We calculated the volume per atom and formation energy of 15 crystals that contain neodymium with PBE, using VASP, and collected the results in the table below. Values of the mean atomic mass were taken from the formula of each crystal rather than from the calculations.

```json
[
  {"crystal": "Nd4Co3Ge8", "structure": "Pmm2", "mean atomic mass (u)": 89, "volume per atom (Å³)": 19.70, "formation energy (eV/atom)": -0.656},
  {"crystal": "NdCo2Pb2", "structure": "P4/nmm", "mean atomic mass (u)": 135, "volume per atom (Å³)": 21.50, "formation energy (eV/atom)": 0.046},
  {"crystal": "NdGa3Ni10", "structure": "Fmm2", "mean atomic mass (u)": 67, "volume per atom (Å³)": 13.13, "formation energy (eV/atom)": -0.334},
  {"crystal": "Nd5Er3Ga3Co", "structure": "P6_3mc", "mean atomic mass (u)": 124, "volume per atom (Å³)": 26.84, "formation energy (eV/atom)": -0.354},
  {"crystal": "Nd8Ga3Co", "structure": "P6_3mc", "mean atomic mass (u)": 119, "volume per atom (Å³)": 27.90, "formation energy (eV/atom)": -0.332},
  {"crystal": "Nd3AlCoS7", "structure": "P6_3", "mean atomic mass (u)": 62, "volume per atom (Å³)": 21.68, "formation energy (eV/atom)": -1.852},
  {"crystal": "Nd3Fe3Sb7", "structure": "P6_3/m", "mean atomic mass (u)": 112, "volume per atom (Å³)": 24.78, "formation energy (eV/atom)": -0.555},
  {"crystal": "NdNi2C2", "structure": "Fddd", "mean atomic mass (u)": 57, "volume per atom (Å³)": 12.06, "formation energy (eV/atom)": 0.037},
  {"crystal": "Nd2FeNi2Ge5", "structure": "Ibam", "mean atomic mass (u)": 82, "volume per atom (Å³)": 17.36, "formation energy (eV/atom)": -0.602},
  {"crystal": "Nd3Mn8Sn4", "structure": "P6_3mc", "mean atomic mass (u)": 90, "volume per atom (Å³)": 19.24, "formation energy (eV/atom)": -0.155},
  {"crystal": "NdYV8B2", "structure": "P6/mmm", "mean atomic mass (u)": 55, "volume per atom (Å³)": 15.38, "formation energy (eV/atom)": 0.039},
  {"crystal": "Li2Nd3Fe6", "structure": "Im-3m", "mean atomic mass (u)": 71, "volume per atom (Å³)": 17.18, "formation energy (eV/atom)": 0.212},
  {"crystal": "NdTbNi2As2", "structure": "P6_3/mmc", "mean atomic mass (u)": 95, "volume per atom (Å³)": 19.10, "formation energy (eV/atom)": -1.054},
  {"crystal": "Li2NdMn3", "structure": "P6/mmm", "mean atomic mass (u)": 54, "volume per atom (Å³)": 17.71, "formation energy (eV/atom)": 0.292},
  {"crystal": "NdNi2P4", "structure": "Fddd", "mean atomic mass (u)": 55, "volume per atom (Å³)": 16.45, "formation energy (eV/atom)": -0.711}
]
```

Among these crystals, the volume per atom was largest for Nd8Ga3Co, with 27.90 Å³, and smallest for NdNi2C2, with 12.06 Å³. In general, a larger volume per atom went together with a higher mean atomic mass, although not in every case. The tendency did not hold for Li2NdMn3 compared with NdGa3Ni10: with a larger volume per atom (17.71 Å³ against 13.13 Å³), Li2NdMn3 had a lower mean atomic mass, 54 u against 67 u.